Minimum optical phonon frequency and mean nearest-neighbour distance of crystals that contain titanium

Below are calculated values of minimum optical phonon frequency and mean nearest-neighbour distance for 13 crystals that contain titanium. The calculations used MACE-MPA-0 in MACE 0.3.16. Mean atomic masses are taken from the formulas.

| crystal | structure | min. optical phonon at Γ (cm⁻¹) | mean nearest-neighbour distance (Å) | mean atomic mass (u) |
|---|---|---|---|---|
| TiSi2O6 | C222 | -53.3 | 1.647 | 22.23 |
| TiVSi4 | P2/c | 187.9 | 2.491 | 35.19 |
| SrTiO3 | P4mm | -74.0 | 2.075 | 36.70 |
| KLaTi2O6 | I-42m | -108.4 | 2.101 | 36.97 |
| SrZrTi2O6 | P4/mmm | -155.3 | 2.087 | 37.06 |
| Ti2AlAuO6 | Pmm2 | -155.0 | 1.843 | 41.57 |
| Ti2CoMo | P4/mmm | 116.4 | 2.645 | 62.65 |
| Ti2TaWN4 | P3m1 | 84.4 | 2.155 | 64.57 |
| BaTiPb2O6 | P4mm | -73.8 | 2.151 | 69.56 |
| Hf3TiS8 | Pmm2 | 35.7 | 2.439 | 69.98 |
| Zr2HfTiN2 | Amm2 | 31.0 | 2.184 | 72.80 |
| Zr2TiSe6 | Immm | 37.9 | 2.725 | 78.24 |
| Ti2NiCu3W2 | I4mm | -25.7 | 2.582 | 89.09 |

Crystals with a higher minimum optical phonon frequency mostly have a larger mean nearest-neighbour distance as well. The tendency has exceptions. Ti2TaWN4 has a higher minimum optical phonon frequency than Ti2NiCu3W2, at 84.4 cm⁻¹ against -25.7 cm⁻¹. Yet its mean nearest-neighbour distance is smaller, at 2.155 Å against 2.582 Å. The mean minimum optical phonon frequency is -103.3 cm⁻¹ for the 6 crystals that contain oxygen. It is 66.8 cm⁻¹ for the remaining ones. Any phonon frequency below zero in the table is an imaginary frequency. Such a frequency shows that the structure is not stable as given.